For 11 crystals of four elements, the maximum atomic spin moment, degree of spin polarisation near the Fermi level and density of states near the Fermi level were calculated with SIESTA at the AM05 level. The results are given in the table. The geometries used were obtained from a preceding relaxation with PBE. The mean atomic mass is not a result of the calculations but follows directly from the chemical formula.

```
crystal      structure  max. spin moment of an atom (μB)  degree of spin polarisation (%)  DOS within 0.2 eV of the Fermi level (states/eV per atom)  mean atomic mass (u)
FeNiPdPt          Cmmm                               3.1                             53.2                                                      1.049                 104.0
CrNiPdPt          Cmmm                               2.4                             44.4                                                      1.267                 103.0
Cs2MoBr3Cl3        R3m                               1.7                            100.0                                                      0.739                  78.6
CrWCN              R3m                               1.2                             65.2                                                      0.275                  65.5
MnFeNi5Pd         Amm2                               3.3                             43.3                                                      0.745                  63.8
CrSbPO          P4/nmm                               2.0                              5.7                                                      0.477                  55.2
Na2MoBr3Cl3        R3m                               1.7                            100.0                                                      0.602                  54.2
BaSrRu2O6         Imm2                               1.2                             15.8                                                      0.532                  52.3
CdCuSn2O6           R3                               0.6                             97.2                                                      0.363                  50.9
La2AlRuO6         I4/m                               0.7                             82.3                                                      0.457                  50.2
BaCaRu2O6         Amm2                               1.1                              7.4                                                      0.571                  47.6
```

Where the maximum atomic spin moment is larger, the density of states near the Fermi level is mostly higher too. CrWCN goes against this: its maximum atomic spin moment is larger than that of La2AlRuO6 (1.2 μB against 0.7 μB), yet its density of states near the Fermi level is lower (0.275 states/eV per atom against 0.457 states/eV per atom).